The table covers 18 titanium-doped crystals. Its columns give the density of states near the Fermi level and substitution energy. Every value comes from a calculation with PBE in CP2K.

| crystal | crystal structure | defect | DOS within 0.4 eV of the Fermi level (states/eV per atom) | substitution energy (eV) |
|---|---|---|---|---|
| SrNbRu2Si2 | P4mm | Ti-doped, cell of 24 atoms | 0.701 | -1.101 |
| NbW2CN2 | P3m1 | Ti-doped, cell of 24 atoms | 0.242 | -1.018 |
| NbC | I4/mmm | Ti-doped, +0.75% biaxial strain in the (001) plane, cell of 32 atoms | 0.370 | -0.732 |
| TaVC2 | R-3m | Ti-doped, cell of 28 atoms | 0.427 | -0.688 |
| TaSiC2 | P3m1 | Ti-doped, +1.5% biaxial strain in the (0001) plane, cell of 32 atoms | 0.231 | -0.647 |
| TaNbCN | P3m1 | Ti-doped, cell of 36 atoms | 0.400 | -0.573 |
| ZrTaC2 | R-3m | Ti-doped, cell of 28 atoms | 0.273 | -0.203 |
| NbCr2 | cubic Laves | Ti-doped, cell of 24 atoms | 0.928 | -0.059 |
| Nb5C2N3 | Cm | Ti-doped, cell of 30 atoms | 0.490 | 0.020 |
| ScHf3 | P6_3/mmc | Ti-doped, cell of 24 atoms | 0.870 | 0.109 |
| Hf2Cu | I4/mmm | Ti-doped, cell of 27 atoms | 0.602 | 0.192 |
| HfTa2C3 | P-3m1 | Ti-doped, cell of 24 atoms | 0.298 | 0.405 |
| HfTaNbC3 | P3m1 | Ti-doped, cell of 24 atoms | 0.303 | 0.461 |
| ZrMo2 | cubic Laves | Ti-doped, cell of 24 atoms | 0.643 | 0.554 |
| ScNi2 | cubic Laves | Ti-doped, cell of 24 atoms | 0.913 | 0.614 |
| ZrHfCN | P4/mmm | Ti-doped, cell of 32 atoms | 0.240 | 0.684 |
| ZrHfMo4 | F-43m | Ti-doped, cell of 24 atoms | 0.630 | 0.708 |
| ZrHfW4 | F-43m | Ti-doped, cell of 24 atoms | 0.479 | 0.793 |

Sorting by the density of states near the Fermi level does not sort the substitution energy in any clear way. 10 crystals in the table contain carbon. Their mean density of states near the Fermi level is 0.327 states/eV per atom. The others average 0.721 states/eV per atom.